**Debye temperature, elastic constant C12 and elastic constant C11 of selected crystals that contain niobium**

For 15 crystals that contain niobium I calculated Debye temperature, elastic constant C12 and elastic constant C11 with MACE-MPA-0. The runs were done in MACE 0.3.16, and the results are in the table.

| crystal | elastic Debye temperature (K) | C12 (GPa) | C11 (GPa) |
|---|---|---|---|
| LiNbO3 (R3c) | 466 | 58.5 | 170.8 |
| Hf3NbO8 (Pm-3m) | 496 | 105.2 | 580.4 |
| NbPbO3 (cubic perovskite) | 331 | 129.0 | 269.0 |
| LaNbAlPbO6 (F-43m) | 405 | 140.4 | 291.3 |
| NbCoGe (half-Heusler) | 421 | 144.6 | 293.3 |
| Zr4Nb2CN5 (P-3m1) | 666 | 170.3 | 508.8 |
| Nb5Co11 (P4mm) | 415 | 178.0 | 265.2 |
| Zr2HfNbN4 (R3m) | 526 | 180.3 | 413.9 |
| Ti3Nb3C2N4 (P3m1) | 692 | 186.7 | 461.1 |
| Nb2V2MoC5 (R-3m) | 733 | 192.6 | 537.8 |
| NbCo2Rh (P4/mmm) | 474 | 207.6 | 373.8 |
| NbMo2 (CdI2 type) | 410 | 209.1 | 399.2 |
| Nb5VN6 (P-6) | 502 | 242.5 | 389.8 |
| NbCr2WN2 (P4/nmm) | 468 | 252.6 | 446.6 |
| Nb4MoC2N3 (P-6m2) | 629 | 271.9 | 608.8 |

As a rule, elastic constant C11 and Debye temperature go up together here: a higher elastic constant C11 mostly comes with a higher Debye temperature. Compare Hf3NbO8 with Ti3Nb3C2N4: elastic constant C11 580.4 GPa against 461.1 GPa, so Hf3NbO8 has the higher elastic constant C11. Its Debye temperature, 496 K, is still lower than the 692 K of Ti3Nb3C2N4. A further exception is LaNbAlPbO6 against LiNbO3. LaNbAlPbO6 has 291.3 GPa for elastic constant C11 and LiNbO3 has 170.8 GPa, so LaNbAlPbO6 has the higher elastic constant C11, while the Debye temperature of LaNbAlPbO6 (405 K) is lower than that of LiNbO3 (466 K). Splitting the table, the 4 crystals that contain carbon average 680 K in Debye temperature, against 447 K for all others. Caveat: the calculations say nothing about synthesis. Some of these crystals exist only on paper.